# Calculated density and shear modulus of crystals that contain silver

The table lists the density and shear modulus of 9 crystals that contain silver. All values were calculated with GFN1-xTB in tblite 0.8.0.

| crystal | density (g/cm³) | shear modulus (GPa) |
|---|---|---|
| Cu3AgBr4 (Pm-3m) | 6.01 | 17.34 |
| CuAg3Br2Cl2 (R-3m) | 5.88 | 11.93 |
| Ag4Br3Cl (Pm-3m) | 6.02 | 9.60 |
| Ag3Br2Cl (P-3m1) | 5.99 | 9.17 |
| Cu3AgBr4 (P-43m) | 4.92 | 9.04 |
| Ag2BrCl (P4/mmm) | 5.84 | 8.76 |
| Ag4BrCl3 (Pm-3m) | 5.67 | 8.52 |
| Ag3BrCl2 (Immm) | 5.75 | 7.45 |
| LiAg3Cl4 (P-43m) | 3.98 | 5.12 |

Where the density is higher, the shear modulus is mostly higher too. Compare Ag3BrCl2 with Cu3AgBr4 (P-43m). Ag3BrCl2 has the higher density of the two, 5.75 g/cm³ against 4.92 g/cm³. Its shear modulus is still lower, 7.45 GPa against 9.04 GPa. This pair is an exception. No crystal in the table exceeds the shear modulus of Cu3AgBr4 (Pm-3m), which is 17.34 GPa. None falls below that of LiAg3Cl4, which is 5.12 GPa.